### A table of Young's modulus, mean nearest-neighbour distance and lattice parameter b for crystals of space group Immm that contain carbon

In this example we computed the Young's modulus, mean nearest-neighbour distance and lattice parameter b of 9 crystals of space group Immm that contain carbon. Every calculation used SevenNet-0 and was run in SevenNet 0.13.0.

| crystal | Young's modulus (GPa) | mean nearest-neighbour distance (Å) | b (Å) |
|---|---|---|---|
| Ti5CN4 | 390 | 2.126 | 4.270 |
| Hf2TiC3 | 373 | 2.260 | 4.565 |
| Ti2NbCN2 | 357 | 2.139 | 4.362 |
| HfTi2C3 | 353 | 2.192 | 4.465 |
| Hf3C2N | 346 | 2.295 | 4.610 |
| Ta2NbC3 | 345 | 2.233 | 4.490 |
| TiNb2C3 | 341 | 2.213 | 4.451 |
| Ta2CrC3 | 311 | 2.176 | 4.409 |
| Ta2VC3 | 291 | 2.179 | 4.377 |

As a rule, a larger mean nearest-neighbour distance went along with a larger lattice parameter b in this table. The rule was a tendency, and it had exceptions. The trend breaks for TiNb2C3 and HfTi2C3. Although the mean nearest-neighbour distance of TiNb2C3 is larger (2.213 Å, compared with 2.192 Å for HfTi2C3), the lattice parameter b of TiNb2C3 is smaller (4.451 Å, compared with 4.465 Å). Looking down the mean nearest-neighbour distance column, we found the largest value for Hf3C2N (2.295 Å) and the smallest for Ti5CN4 (2.126 Å).